Poisson's ratio and lattice parameter a in a set of crystals of space group P3m1 that contain germanium

Below are Poisson's ratio and lattice parameter a for 8 crystals of space group P3m1 that contain germanium. They come from calculations with LDA, carried out in CP2K 2026.2.

```
crystal	Poisson's ratio	a (Å)
Ge2SnTe3	0.207	4.2253
Ge2SnTe2Se	0.236	4.1415
Si3Ge2Sn	0.217	3.9811
Ge2SnSe3	0.237	3.9673
SiGe	0.208	3.8701
Si3Ge	0.218	3.8256
Ge2SnS3	0.256	3.8112
Ge3C	0.254	3.5530
```

Ge2SnS3 has the highest Poisson's ratio here, at 0.256, and Ge2SnTe3 the lowest, at 0.207. On the whole, the lattice parameter a falls as the Poisson's ratio rises: where the Poisson's ratio is higher, the lattice parameter a is mostly smaller. The tendency does not hold for Ge2SnTe2Se and SiGe. Although Ge2SnTe2Se has the higher Poisson's ratio, 0.236 compared with 0.208, its lattice parameter a of 4.1415 Å is larger than the 3.8701 Å of SiGe. For Ge2SnS3 0.256, Ge2SnSe3 0.237, Ge2SnTe3 0.207, only one element changes, moving down a group, and the Poisson's ratio falls throughout. The 3 crystals that contain silicon have a mean Poisson's ratio of 0.214, the others one of 0.238.